The table below lists the volume per atom and band gap of 12 crystals that contain chlorine, all calculated with PBEsol in GPAW 26.7.0.

```
crystal,structure,volume per atom (Å³),band gap (eV)
CsLuCl4,P4_2/nmc,39.011,4.9
CsVCl3,P6_3/mmc,25.639,0.0
GaSnCl5,Immm,27.524,1.0
Cs2NaLaBr2Cl4,I4/mmm,34.159,4.6
K2TiCl6,Fm-3m,25.292,2.0
Cu2AsCl,P3m1,16.553,0.0
Bi4PClO4,C2/m,18.204,0.2
NaCuCl2,R-3m,18.436,1.5
Li2ClF,P4/mmm,12.905,6.4
PdSnCl6,R-3,23.544,0.0
Rb2SbCl6,Fm-3m,28.437,0.0
BaClF,P4/nmm,22.752,5.2
```

We looked for a link between the band gap and the volume per atom, but in this table there is no clear one. The 3 crystals that contain caesium have a mean volume per atom of 32.936 Å³, compared with 21.516 Å³ for the others.